The table lists 9 crystals of space group Pmn2_1 with their mean nearest-neighbour distance, static permittivity and shear modulus. I calculated all values with PBEsol in the unnamed code.

```
crystal,mean nearest-neighbour distance (Å),static relative permittivity,shear modulus (GPa)
In2SeS,2.568,20.8,19.51
Ca2Cl3F,2.530,10.1,18.22
Bi2IBrO2,2.499,28.0,16.97
ZnAg2SiS4,2.242,9.2,22.33
Li2ZnSiS4,2.212,7.4,19.44
ScInN2,2.102,12.4,45.94
ZrGeO4,1.942,22.6,105.59
HfGeO4,1.942,20.2,112.08
SiCN2,1.531,8.4,140.03
```

Across this table, knowing the mean nearest-neighbour distance says little about the static permittivity. The highest static permittivity in the table belongs to Bi2IBrO2, at 28.0, and the lowest to Li2ZnSiS4, at 7.4. Mean static permittivity: 23.6 for the 3 crystals that contain oxygen, 11.4 for all others. With mean nearest-neighbour distances of 2.530 Å and 2.499 Å, Ca2Cl3F and Bi2IBrO2 are almost alike. Their static permittivities, 10.1 and 28.0, are not.